Band gaps across crystals of 5 elements

I ran PBEsol calculations in GPAW 26.7.0 for 10 crystals of 5 elements, and the table collects their band gaps. The crystal structures were relaxed with PBE before these calculations. I took the mean atomic mass straight from the formula, not from the calculations.

```
crystal         structure  band gap (eV)  mean atomic mass (u)
Zr4Ti2NbMoSi8          Cm            0.0                  54.6
Al2In2BiSbP2           Pc            0.0                  84.5
MgZnCd6Hg2Te10         Pm            0.2                 122.1
Mg3SnPb2Se3S3          Cm            0.6                  78.3
Ti2Tl2AsPSe10          Cm            0.8                  87.5
BaSrZrTiO6           Pmmm            2.2                  46.0
Hf2TiSnPb4O12        Imm2            2.3                  77.2
SrZrTiPbO6             Pm            2.7                  53.0
ScAlGaInO6             R3            2.9                  35.2
LaYAlGaO6              R3            4.5                  42.1
```

Of the entries, 5 contain oxygen. Their mean band gap is 2.9 eV, while the other crystals come to 0.3 eV. On the whole, band gap falls as mean atomic mass rises in this table, with some exceptions. One exception is Ti2Tl2AsPSe10: its mean atomic mass is higher than that of Zr4Ti2NbMoSi8 (87.5 u against 54.6 u), yet its band gap is larger (0.8 eV against 0.0 eV).